Calculations with PBE in VASP provided the work function and mean nearest-neighbour distance of 9 films that contain silver, which are listed in the table below.

\begin{tabular}{lrrrr}
\hline
crystal & crystal structure & film & work function (eV) & mean nearest-neighbour distance (Å) \\
\hline
ScAg2(100) & I4/mmm & 7.1 Å & 3.6 & 2.86 \\
Fe2Ag3(001) & – & 10 Å, Fe at the surface & 4.1 & 2.77 \\
NiCu3Ag(001) & – & 11 Å, Ag at the surface & 4.2 & 2.52 \\
Al2CuAg(010) & Cm & 4.4 Å & 4.2 & 2.56 \\
CuAgAu2Sn2(100) & Immm & 6.1 Å & 4.3 & 2.73 \\
AlAg(11-20) & WC type & 4.4 Å & 4.3 & 2.66 \\
TiAlAgRu(110) & F-43m & 6.6 Å & 4.4 & 2.63 \\
CoAg(10-10) & R-3m & 5.5 Å & 4.4 & 2.49 \\
Ag2PdO2(010) & Immm & 11.4 Å & 5.0 & 2.15 \\
\hline
\end{tabular}

Among these crystals, Ag2PdO2(010) has the largest work function, at 5.0 eV, and ScAg2(100) the smallest, at 3.6 eV. Crystals with a larger mean nearest-neighbour distance tend to have a smaller work function. The comparison of CuAgAu2Sn2(100) with NiCu3Ag(001) departs from the trend: the mean nearest-neighbour distance is 2.73 Å for CuAgAu2Sn2(100) and 2.52 Å for NiCu3Ag(001), but the work function is 4.3 eV and 4.2 eV, so CuAgAu2Sn2(100) has the larger value.